# Calculated formation energy and mean nearest-neighbour distance for crystals of space group P2_13

The formation energy and mean nearest-neighbour distance below were calculated for 10 crystals of space group P2_13 with r2SCAN, using GPAW. Unlike the other columns, the mean atomic mass is taken from the formula.

| crystal | formation energy (eV/atom) | mean nearest-neighbour distance (Å) | mean atomic mass (u) |
|---|---|---|---|
| GaMo | 0.0355 | 2.5229 | 82.8 |
| CoGe | -0.0473 | 2.3586 | 65.8 |
| AlCo | -0.3341 | 2.3613 | 43.0 |
| PdBiTe | -0.3557 | 2.7757 | 147.7 |
| CoSi | -0.4775 | 2.3022 | 43.5 |
| RuSi | -0.6355 | 2.3874 | 64.6 |
| AlNi | -0.6417 | 2.3921 | 42.8 |
| CaPt | -0.7497 | 2.9328 | 117.6 |
| MgPt | -0.7513 | 2.6562 | 109.7 |
| BaPtGe | -1.0066 | 2.7006 | 135.0 |

A larger mean nearest-neighbour distance tends to go with a higher mean atomic mass. One exception is AlNi compared with CoGe: a larger mean nearest-neighbour distance (2.3921 Å against 2.3586 Å), but a lower mean atomic mass (42.8 u against 65.8 u). At 2.9328 Å, the mean nearest-neighbour distance of CaPt is the largest in the table. At 2.3022 Å, that of CoSi is the smallest.